# Change in volume per atom and distance to the site's neighbours of point defects in crystals that contain arsenic

This table contains calculated values of change in volume per atom and distance to the site's neighbours for 9 point defects in crystals that contain arsenic. All calculations were done in GPAW 26.7.0 using SCAN.

| crystal | crystal structure | defect | change in volume (%) | mean distance to neighbours (Å) |
|---|---|---|---|---|
| Al4As3P | Pmm2 | 25% Pb | 9.49 | 2.78 |
| Al2SbAs | P-4m2 | 25% Hg | 2.61 | 2.72 |
| Ga2AsP | R3m | 12.5% Si | −0.52 | 2.35 |
| NaZnAs | P4/nmm | 25% Te, +2.25% biaxial strain in the (001) plane | 2.64 | 2.82 |
| Al2B3As5 | C2 | 11.1% Ge | 3.18 | 2.42 |
| SrNi2As2 | I4/mmm | 25% P, +3% biaxial strain in the (001) plane | −1.32 | 2.21 |
| Cu3AsSe4 | I-42m | 16.7% Zn | 2.45 | 2.46 |
| Ga6Sb2As3P | Pmm2 | 16.7% Sn | 5.88 | 2.72 |
| GaInAs2 | P-4m2 | 25% Ge | 0.09 | 2.54 |

The largest change in volume per atom in the table is that of Al4As3P with 25% Pb, 9.49 %, and the smallest is that of SrNi2As2 with 25% P, −1.32 %. For most crystals in the table, a larger change in volume per atom corresponds to a larger distance to the site's neighbours.

This does not hold for Al2B3As5 with 11.1% Ge and Al2SbAs with 25% Hg: Al2B3As5 with 11.1% Ge has the larger change in volume per atom of the two, 3.18 % compared with 2.61 %, while its distance to the site's neighbours of 2.42 Å is smaller than the 2.72 Å of Al2SbAs with 25% Hg. Ga6Sb2As3P with 16.7% Sn and NaZnAs with 25% Te also deviate from the trend: Ga6Sb2As3P with 16.7% Sn has the larger change in volume per atom (5.88 % against 2.64 %), but its distance to the site's neighbours is smaller (2.72 Å against 2.82 Å). The mean change in volume per atom is 5.09 % for the 3 crystals that contain aluminium and 1.54 % for all other crystals in the table.